**Values of Fermi velocity, degree of spin polarisation near the Fermi level, net spin moment per atom and density of states near the Fermi level in a set of crystals of space group R3m**

All entries in the table come from PBE calculations in GPAW and give the Fermi velocity, degree of spin polarisation near the Fermi level, net spin moment per atom and density of states near the Fermi level of 11 crystals of space group R3m.

```
crystal,mean Fermi velocity (×10⁵ m/s),degree of spin polarisation (%),net moment per atom (μB),DOS within 0.2 eV of the Fermi level (states/eV per atom)
CrCuAsI,2.0,99.9,0.8,0.187
NbCrCN,4.0,25.2,0.5,0.308
MgMnAs2,4.5,98.8,0.8,0.345
MnCdAsCl,2.8,45.1,1.2,0.390
ZrCrCN,3.2,53.1,0.6,0.493
Co2PBr,3.2,22.1,0.4,0.556
TiCrCN,2.8,43.9,0.5,0.639
BaTiO2,2.3,19.2,0.3,0.656
CdNiSe2,3.2,29.6,0.3,0.761
Ni2PBr,2.8,34.1,0.1,1.058
Fe2PBr,1.3,69.4,0.8,1.063
```

Of all entries, MnCdAsCl has the largest net spin moment per atom, at 1.2 μB, and Ni2PBr the smallest net spin moment per atom, at 0.1 μB. Across the table, a larger net spin moment per atom and a higher degree of spin polarisation near the Fermi level generally occur together. Co2PBr runs against this trend: its net spin moment per atom is larger than that of Ni2PBr (0.4 μB against 0.1 μB), yet its degree of spin polarisation near the Fermi level is lower (22.1 % against 34.1 %). Averaged over the 3 crystals that contain arsenic, the net spin moment per atom is 0.9 μB, against 0.4 μB for the rest.

Calculations of this kind do not show whether all of these crystals can be made. Some of them exist only on paper.